### Calculated minimum direct gap, ionisation energy and electron affinity of films that contain oxygen

This page collects minimum direct gap, ionisation energy and electron affinity for 11 films that contain oxygen. All values come from revPBE+D3(BJ) calculations in CP2K 2026.2. We take the structures from an earlier relaxation with PBEsol.

```
crystal,crystal structure,film,minimum direct gap (eV),ionisation energy (eV),electron affinity (eV)
SiGeO4(100),Pmn2_1,5.6 Å,2.85,8.07,5.2
In2O3(0001),R-3c,7.3 Å,1.71,6.63,4.9
Ga2O3(100),C2/m,17.9 Å,2.34,7.00,4.7
InGaZnO4(11-20),R3m,8.3 Å,1.66,5.96,4.4
SiO2(0001),P3_221,9.1 Å,3.89,8.24,4.4
GeTe2O6(010),P2_1/c,13.8 Å,2.53,6.59,4.1
MgZnO2(010),Pmc2_1,16.8 Å,1.74,5.01,3.3
MgSnO3(0001),R-3,4.7 Å,3.32,5.66,2.5
MgO(11-20),wurtzite,5.0 Å,2.73,5.02,2.3
LaLuCO(11-20),R3m,5.3 Å,0.37,2.34,2.1
Al2O3(0001),R-3c,13.0 Å,5.06,6.59,1.5
```

Crystals with a larger electron affinity mostly have a higher ionisation energy as well. One departure is seen for MgZnO2(010), whose electron affinity of 3.3 eV is larger than the 1.5 eV of Al2O3(0001), while its ionisation energy of 5.01 eV is lower than the 6.59 eV of Al2O3(0001). A mean electron affinity of 2.7 eV holds for the 3 crystals that contain magnesium, against 3.9 eV for the remaining ones. The electron affinity ranges from 1.5 eV for Al2O3(0001) to 5.2 eV for SiGeO4(100).